Electron affinity, ionisation energy and minimum direct gap computed for films that contain oxygen

Values of electron affinity, ionisation energy and minimum direct gap for 11 films that contain oxygen follow. They were calculated with HSE03 in VASP. Geometries come from a prior relaxation with PBE.

| crystal | crystal structure | film | electron affinity (eV) | ionisation energy (eV) | minimum direct gap (eV) |
|---|---|---|---|---|---|
| HfO2(010) | P2_1/c | 5.2 Å | 1.867 | 4.7 | 2.9 |
| BaCeO2F2(11-20) | R3m | 4.1 Å | 2.306 | 5.9 | 3.6 |
| TiO2(010) | Pnma | 3.8 Å | 3.892 | 8.7 | 4.9 |
| ZnCdO2(11-20) | P3m1 | 6.9 Å | 4.660 | 6.7 | 2.0 |
| TeO2(010) | P2_12_12_1 | 5.1 Å | 2.612 | 6.6 | 4.1 |
| LaAuO2(11-20) | R-3m | 5.8 Å | 1.721 | 4.6 | 2.9 |
| SiO2(0001) | P3_121 | 7.4 Å | 4.658 | 9.5 | 4.9 |
| SiGeO4(001) | P2/c | 9.3 Å | 3.887 | 8.6 | 4.7 |
| Cu2O(111) | Pn-3m | 5.0 Å | 4.234 | 6.0 | 1.7 |
| HfTiO4(100) | I-4m2 | 3.9 Å | 3.176 | 8.2 | 5.3 |
| Be3Se2O(11-20) | – | 11 Å, O at the surface | 1.725 | 5.7 | 3.9 |

On the whole, the ionisation energy is higher where the minimum direct gap is larger. The trend does not hold for Be3Se2O(11-20) and ZnCdO2(11-20). Be3Se2O(11-20) has the larger minimum direct gap, 3.9 eV against 2.0 eV, but its ionisation energy is lower, 5.7 eV against 6.7 eV. Likewise, HfO2(010) has a larger minimum direct gap than Cu2O(111) (2.9 eV against 1.7 eV), and its ionisation energy (4.7 eV) is nonetheless lower than that of Cu2O(111) (6.0 eV). The minimum direct gap ranges from 1.7 eV for Cu2O(111) to 5.3 eV for HfTiO4(100).